Point defects in crystals that contain phosphorus: maximum gap near the Fermi level, change in volume per atom and distance to the site's neighbours

For this comparison I took 7 point defects in crystals that contain phosphorus and calculated their maximum gap near the Fermi level, change in volume per atom and distance to the site's neighbours with PBE, using VASP 6.6.1.

| crystal | crystal structure | defect | max. gap near the Fermi level (eV) | change in volume (%) | mean distance to neighbours (Å) |
|---|---|---|---|---|---|
| Ga7AsP6 | Imm2 | Ge-doped, cell of 28 atoms | 0.8 | 1.14 | 2.437 |
| Al2GaInP4 | P-42m | Sn-doped, cell of 32 atoms | 1.4 | −0.02 | 2.549 |
| GaAlP2 | R3m | 25% Ge | 0.5 | 0.80 | 2.431 |
| Al2Ga3P5 | R3m | S-doped, cell of 30 atoms | 1.5 | 0.41 | 2.458 |
| InP | wurtzite | 5.56% Ge | 0.3 | 0.67 | 2.614 |
| Al3Ga3As2P4 | Pmm2 | Ge-doped, cell of 24 atoms | 1.0 | 0.33 | 2.481 |
| B6P | R-3m | Pb-doped, cell of 28 atoms | 1.5 | 5.90 | 2.154 |

The change in volume per atom and the distance to the site's neighbours largely move against each other: the larger the one, the smaller the other, as a rule. The tendency does not hold for InP with 5.56% Ge compared with Ge-doped Al3Ga3As2P4. Although the change in volume per atom of InP with 5.56% Ge is larger (0.67 % against 0.33 %), its distance to the site's neighbours, 2.614 Å, is larger than the 2.481 Å of Ge-doped Al3Ga3As2P4. If I sort the table by change in volume per atom, Pb-doped B6P comes out on top at 5.90 % and Sn-doped Al2GaInP4 at the bottom at −0.02 %. Splitting the table in two, I get a mean change in volume per atom of 0.38 % for the 4 crystals that contain aluminium and of 2.57 % for the rest.